The table lists the band gaps of 12 crystals that contain bismuth, as calculated at the HSE06 level with VASP 6.6.1. The geometries used were obtained from a preceding relaxation with r2SCAN+D3(BJ). The mean atomic mass was determined from the formula of each crystal, not from the calculations.

| crystal | band gap (eV) | mean atomic mass (u) |
|---|---|---|
| Bi4Sb2Te9 (C2/m) | 0.7 | 148.52 |
| CuBiCl2O (Cmcm) | 1.6 | 71.89 |
| BiSbTeSe2 (R3m) | 0.9 | 123.26 |
| BiSCl (Pnma) | 2.6 | 92.16 |
| Bi2SeO5 (Aem2) | 4.0 | 72.12 |
| NbIr2BiS8 (Pmn2_1) | 0.7 | 78.57 |
| MnBi2Te4 (R-3m) | 1.1 | 140.47 |
| Sc2BiSbTe6 (Pm) | 1.1 | 118.63 |
| BiSbTe3 (R3m) | 0.6 | 142.71 |
| BiI (zinc blende) | 0.0 | 167.94 |
| Bi3SbTe6 (R3m) | 0.7 | 151.43 |
| Bi4Te3S3 (R3m) | 0.7 | 131.49 |

Crystals with a larger band gap tend to have a lower mean atomic mass. Not every pair fits. For MnBi2Te4 the band gap is 1.1 eV and the mean atomic mass is 140.47 u. For NbIr2BiS8 they are 0.7 eV and 78.57 u. The mean atomic mass of MnBi2Te4 is higher, although its band gap is larger. Of all entries, Bi2SeO5 has the largest band gap and BiI the smallest, with 4.0 eV and 0.0 eV respectively. The 7 crystals that contain tellurium have a mean band gap of 0.8 eV, while the mean for the others is 1.8 eV.